The table below lists the density of states near the Fermi level, substitution energy and change in volume per atom of 11 point defects in crystals that contain tantalum, calculated with r2SCAN in the unnamed code.

<table>
<tr><th>crystal</th><th>crystal structure</th><th>defect</th><th>DOS within 0.4 eV of the Fermi level (states/eV per atom)</th><th>substitution energy (eV)</th><th>change in volume (%)</th></tr>
<tr><td>TaAlCo2</td><td>Heusler</td><td>Ni-doped, cell of 32 atoms</td><td>0.199</td><td>0.12</td><td>0.316</td></tr>
<tr><td>TaSiC2</td><td>P3m1</td><td>Ga-doped, cell of 48 atoms</td><td>0.207</td><td>1.40</td><td>0.718</td></tr>
<tr><td>TiTaSi4</td><td>F222</td><td>Sc-doped, cell of 36 atoms</td><td>0.248</td><td>0.55</td><td>1.087</td></tr>
<tr><td>Ti3Ta3Al2C4</td><td>P-3m1</td><td>Mo-doped, cell of 48 atoms</td><td>0.294</td><td>1.27</td><td>-0.278</td></tr>
<tr><td>TiTaC2</td><td>R-3m</td><td>V-doped, cell of 32 atoms</td><td>0.295</td><td>0.56</td><td>-1.191</td></tr>
<tr><td>TaGe2</td><td>P6_222</td><td>Si-doped, cell of 27 atoms</td><td>0.300</td><td>-0.29</td><td>-0.573</td></tr>
<tr><td>Ta2NbC3</td><td>P-3m1</td><td>W-doped, cell of 24 atoms</td><td>0.307</td><td>1.84</td><td>-0.727</td></tr>
<tr><td>TaWO4</td><td>P-42_1m</td><td>N-doped, cell of 24 atoms</td><td>0.337</td><td>2.97</td><td>0.130</td></tr>
<tr><td>TaRe</td><td>Cmmm</td><td>Nb-doped, cell of 32 atoms</td><td>0.480</td><td>0.08</td><td>0.002</td></tr>
<tr><td>Ta2Si</td><td>I4/mcm</td><td>Fe-doped, cell of 24 atoms</td><td>0.541</td><td>1.18</td><td>-0.298</td></tr>
<tr><td>TaCo2</td><td>cubic Laves</td><td>Ru-doped, cell of 24 atoms</td><td>1.014</td><td>-0.09</td><td>1.430</td></tr>
</table>

The change in volume per atom ranges from -1.191 % for V-doped TiTaC2 to 1.430 % for Ru-doped TaCo2. For the crystals listed, the change in volume per atom and the substitution energy appear to be unrelated in any clear way.

All defects here are neutral. Their energies refer to atoms exchanged with the pure elements.